## Films that contain antimony: surface energy, work function and mean nearest-neighbour distance

This table holds calculated surface energy, work function and mean nearest-neighbour distance for 11 films that contain antimony. The method is r2SCAN, the program VASP 6.6.1.

```
crystal           crystal structure    film  surface energy (J/m²)  work function (eV)  mean nearest-neighbour distance (Å)
KNi2Sb2P2(100)                 Immm  12.6 Å                   0.84                3.84                                2.424
In2Ni3Sb2(001)                 C2/m   9.9 Å                   0.67                3.85                                2.520
SrCu2Sb2(100)                P4/nmm   9.1 Å                   0.65                4.08                                2.731
Mg2Cu2SnSb(100)              Pmn2_1   8.7 Å                   0.95                4.32                                2.613
GaSb(100)                     I-4m2   5.5 Å                   0.21                4.54                                2.899
OsSb2(100)                     Pnnm  14.9 Å                   2.00                4.64                                2.606
NiSb(11-20)               NiAs type   5.9 Å                   1.11                4.64                                2.514
RuSb2(010)                     Pnnm  16.7 Å                   1.20                4.77                                2.613
PtSbAs(001)                   P2_13   9.3 Å                   0.99                5.04                                2.511
B5Sb2AsP2(11-20)                R3m   5.2 Å                   1.32                5.38                                1.995
SbO2(001)                      C2/c  11.7 Å                   1.79                6.62                                1.998
```

Crystals with a larger work function mostly have a higher surface energy as well. Against this tendency, GaSb(100) has a larger work function than KNi2Sb2P2(100) (4.54 eV against 3.84 eV) and yet a lower surface energy (0.21 J/m² against 0.84 J/m²). PtSbAs(001) is a further exception: its work function is larger than that of OsSb2(100) (5.04 eV against 4.64 eV), yet its surface energy is lower (0.99 J/m² against 2.00 J/m²). The mean work function is 4.11 eV among the 3 crystals that contain nickel and 4.92 eV among the rest.